The table below lists the minimum optical phonon frequency, shear modulus, Poisson's ratio and formation energy of 9 crystals of space group C2, all calculated with PBEsol in VASP 6.6.1.

| crystal | min. optical phonon at Γ (cm⁻¹) | shear modulus (GPa) | Poisson's ratio | formation energy (eV/atom) |
|---|---|---|---|---|
| Si3Ge3N8 | 178.95 | 122 | 0.2734 | -0.6681 |
| HfSi3Ge2N8 | 106.77 | 93 | 0.2861 | -0.8327 |
| AlIn3Sb2As2 | 46.24 | 25 | 0.2888 | -0.1578 |
| Li2Ga2TeS3 | 77.16 | 19 | 0.2975 | -0.9061 |
| Li2Ga2TeSe3 | 59.03 | 16 | 0.3072 | -0.8020 |
| In2Cu2SeS3 | 65.70 | 25 | 0.3428 | -0.4844 |
| Zr2HfO6 | 23.21 | 10 | 0.3601 | -3.2191 |
| BiSbTe2Se | 32.26 | 7 | 0.3781 | -0.1108 |
| Li2Ga2TeO3 | 34.36 | 13 | 0.3846 | -1.5992 |

Now compare shear modulus with minimum optical phonon frequency. On the whole, the crystals with a higher shear modulus are also the ones whose minimum optical phonon frequency is higher. Compare AlIn3Sb2As2 and Li2Ga2TeS3. AlIn3Sb2As2 has the higher shear modulus, 25 GPa against 19 GPa. But its minimum optical phonon frequency, 46.24 cm⁻¹, is lower than the 77.16 cm⁻¹ of Li2Ga2TeS3. The highest minimum optical phonon frequency in the table belongs to Si3Ge3N8 (178.95 cm⁻¹). The lowest belongs to Zr2HfO6 (23.21 cm⁻¹).